Results for point defects in crystals that contain germanium: outward shift of the neighbours, defect formation energy and maximum shift of a host atom

Below are 8 point defects in crystals that contain germanium. Their outward shift of the neighbours, defect formation energy and maximum shift of a host atom come from SevenNet-0 calculations run in SevenNet.

```json
[
  {"crystal": "Si2GeN4", "crystal structure": "Cc", "defect": "Si vacancy (site 1 of 2), cell of 27 atoms", "mean outward shift of neighbours (Å)": 0.10, "defect formation energy (eV)": 10.4, "max. shift of a host atom (Å)": 0.2},
  {"crystal": "YAl2Ge2", "crystal structure": "P-3m1", "defect": "Al-on-Y antisite, cell of 30 atoms", "mean outward shift of neighbours (Å)": -0.12, "defect formation energy (eV)": 2.7, "max. shift of a host atom (Å)": 0.1},
  {"crystal": "GeSn3O8", "crystal structure": "Pmmm", "defect": "O vacancy (site 1 of 4), cell of 23 atoms", "mean outward shift of neighbours (Å)": 0.01, "defect formation energy (eV)": 4.2, "max. shift of a host atom (Å)": 0.2},
  {"crystal": "GeSb2Te4", "crystal structure": "–", "defect": "Sb-on-Te antisite (next to 3 Ge and 3 Sb), sheet, cell of 28 atoms", "mean outward shift of neighbours (Å)": -0.02, "defect formation energy (eV)": 0.4, "max. shift of a host atom (Å)": 0.1},
  {"crystal": "Si4Ge7Sn", "crystal structure": "P3m1", "defect": "Ge-on-Si antisite (site 1 of 4), cell of 36 atoms", "mean outward shift of neighbours (Å)": 0.05, "defect formation energy (eV)": 0.0, "max. shift of a host atom (Å)": 0.1},
  {"crystal": "SiGeSn2O8", "crystal structure": "C2/m", "defect": "Ge-on-Sn antisite, cell of 36 atoms", "mean outward shift of neighbours (Å)": -0.11, "defect formation energy (eV)": 0.1, "max. shift of a host atom (Å)": 0.1},
  {"crystal": "Ge", "crystal structure": "P6_3/mmc", "defect": "Ge vacancy (site 1 of 2), −3% biaxial strain in the (0001) plane, cell of 31 atoms", "mean outward shift of neighbours (Å)": -0.31, "defect formation energy (eV)": 0.9, "max. shift of a host atom (Å)": 0.3},
  {"crystal": "GeSn", "crystal structure": "R-3m", "defect": "Sn-on-Ge antisite, cell of 28 atoms", "mean outward shift of neighbours (Å)": 0.14, "defect formation energy (eV)": 0.1, "max. shift of a host atom (Å)": 0.1}
]
```

The outward shift of the neighbours is largest for the Sn-on-Ge antisite in GeSn (0.14 Å) and smallest for the Ge vacancy in Ge (-0.31 Å). In this table the maximum shift of a host atom and the outward shift of the neighbours show no clear relation. The defects are neutral, and their energies are for atoms exchanged with the pure elements.